Crystals of space group C2: band gap and effective hole mass

For 17 crystals of space group C2, the band gap and effective hole mass were calculated with the unnamed plane-wave code at the r2SCAN level and are given in the table.

\begin{tabular}{lrr}
\hline
crystal & band gap (eV) & hole mass (mₑ) \\
\hline
Li2Ga2Se3S & 2.89 & 0.5 \\
Si3GeO8 & 5.62 & 2.4 \\
Mg2Ge2Sb3P & 0.92 & 0.2 \\
In2Ag2SeS3 & 0.72 & 0.3 \\
Ge2CO6 & 4.55 & 3.5 \\
Mg3ZnTe2Se2 & 2.64 & 0.5 \\
Mg2Ge2AsP3 & 1.66 & 0.3 \\
Na3LiNb4O12 & 4.19 & 3.3 \\
Al2In2S5O & 1.22 & 0.7 \\
Mg2Cd2HgTe3Se2 & 1.38 & 0.3 \\
Cu2B2SeS3 & 1.80 & 0.5 \\
Li4GeCO6 & 5.03 & 2.3 \\
ZrHf2Ti4SnO16 & 3.40 & 2.3 \\
Al2Ga2GeSb2Te & 0.98 & 0.2 \\
Mg2ZnCd2HgTe6 & 1.36 & 0.3 \\
Cd2Ge2As3P & 0.38 & 0.1 \\
Ga2Cu2SeS3 & 1.07 & 0.4 \\
\hline
\end{tabular}

Of all crystals in the table, Si3GeO8 has the largest band gap, at 5.62 eV. Cd2Ge2As3P has the smallest, at 0.38 eV. There is a tendency for the band gap to be larger in crystals whose effective hole mass is larger. The trend is broken by Al2In2S5O and Mg2Ge2AsP3. With 0.7 mₑ, Al2In2S5O has a larger effective hole mass than Mg2Ge2AsP3 with 0.3 mₑ, but the band gap of Al2In2S5O (1.22 eV) is smaller than that of Mg2Ge2AsP3 (1.66 eV). Ga2Cu2SeS3 and Mg2Cd2HgTe3Se2 also deviate from the trend: Ga2Cu2SeS3 has the larger effective hole mass (0.4 mₑ against 0.3 mₑ), but its band gap is smaller (1.07 eV against 1.38 eV). The 6 crystals that contain oxygen have a mean band gap of 4.00 eV. For the others, the mean is 1.44 eV.